In the table, calculated values of the maximum zone-centre phonon frequency without LO shift, minimum direct gap and lattice parameter a are given for 12 crystals with the half-Heusler structure. The calculations were performed with VASP 6.6.1 at the r2SCAN level.

```
crystal,"max. phonon at Γ, no LO shift (cm⁻¹)",minimum direct gap (eV),a (Å)
HfPtGe,181.58,1.593,6.129
TiPdSn,218.90,1.294,6.176
YNiBi,180.77,0.872,6.456
RbNaSe,126.22,2.403,7.548
ThPdSn,137.70,0.677,6.782
BaIBr,92.98,4.556,8.078
HfNF,558.18,4.686,5.118
ThPtSn,142.22,0.879,6.798
BaMgGe,167.18,0.812,7.351
VFeP,372.75,1.271,5.305
KNaSe,158.94,2.569,7.301
HfPdSn,190.67,1.580,6.318
```

The extremes of the lattice parameter a are given by BaIBr with 8.078 Å at the upper end and by HfNF with 5.118 Å at the lower end. A tendency is observed for the maximum zone-centre phonon frequency without LO shift to be lower where the lattice parameter a is larger. Not every pair fits. For BaMgGe the lattice parameter a is 7.351 Å and the maximum zone-centre phonon frequency without LO shift is 167.18 cm⁻¹. For ThPdSn they are 6.782 Å and 137.70 cm⁻¹. The maximum zone-centre phonon frequency without LO shift of BaMgGe is higher, although its lattice parameter a is larger. The 3 crystals that contain hafnium have a mean lattice parameter a of 5.855 Å, while the mean for the others is 6.866 Å.